# Calculated density, band gap and volume per atom of crystals of space group I-42m

The density, band gap and volume per atom of the 9 crystals of space group I-42m in the following table are calculated values, obtained with PBE as implemented in the unnamed plane-wave code. The mean atomic mass is fixed by the formula of each crystal and is therefore not a calculated quantity.

| crystal | density (g/cm³) | band gap (eV) | volume per atom (Å³) | mean atomic mass (u) |
|---|---|---|---|---|
| Cd3HgSe4 | 5.9 | 0.1 | 29.96 | 106.71 |
| YAl3N4 | 3.8 | 2.6 | 12.30 | 28.23 |
| Zn3BeSe4 | 5.0 | 1.8 | 21.83 | 65.13 |
| MgNi3Te4 | 5.7 | 0.0 | 25.86 | 88.85 |
| Al3GaSb4 | 4.4 | 0.7 | 30.12 | 79.71 |
| Cd3HgTe4 | 6.0 | 0.2 | 36.40 | 131.03 |
| Zr2PdSi4Ge | 5.9 | 0.0 | 16.60 | 59.23 |
| Cd4SeS3 | 4.8 | 0.9 | 26.89 | 78.10 |
| Cd3HgS4 | 5.3 | 0.6 | 26.23 | 83.26 |

The band gap varies without a consistent direction in the series Cd3HgS4 0.6 eV, Cd3HgSe4 0.1 eV, Cd3HgTe4 0.2 eV. In general, a larger band gap goes along with a lower density in this set. This is not without exceptions. Cd3HgTe4, whose band gap of 0.2 eV is larger than that of MgNi3Te4 (0.0 eV), has a density of 6.0 g/cm³, which is higher than the 5.7 g/cm³ of MgNi3Te4.